We calculated the band gaps for 9 crystals that contain sulfur and collected the results in the table below. The method was PBE0, and the program was the unnamed code. As a first step, done beforehand, the crystal structures had been relaxed with PBE. Note for beginners: the mean atomic mass was obtained from the chemical formula alone, not from the calculations.

| crystal | structure | band gap (eV) | mean atomic mass (u) |
|---|---|---|---|
| La4MgS6O | P6_3mc | 4.6 | 65.7 |
| Ca4TaPS8 | C2/m | 0.7 | 44.9 |
| Cd3Hg2SeS4 | R3m | 1.5 | 94.6 |
| HfTi3S8 | P-4m2 | 1.5 | 48.2 |
| In2CS | R3m | 0.9 | 68.4 |
| Cr4AlCuS8 | F-43m | 2.2 | 39.6 |
| MnS | R-3m | 3.6 | 43.5 |
| Pb4SeS3 | R-3m | 1.5 | 125.5 |
| Ca4NbPS8 | C2/m | 0.0 | 38.6 |

In this set of crystals, the band gap told us little about the mean atomic mass. We saw no clear pattern between them. Looking down the band gap column, we found the largest value for La4MgS6O (4.6 eV) and the smallest for Ca4NbPS8 (0.0 eV).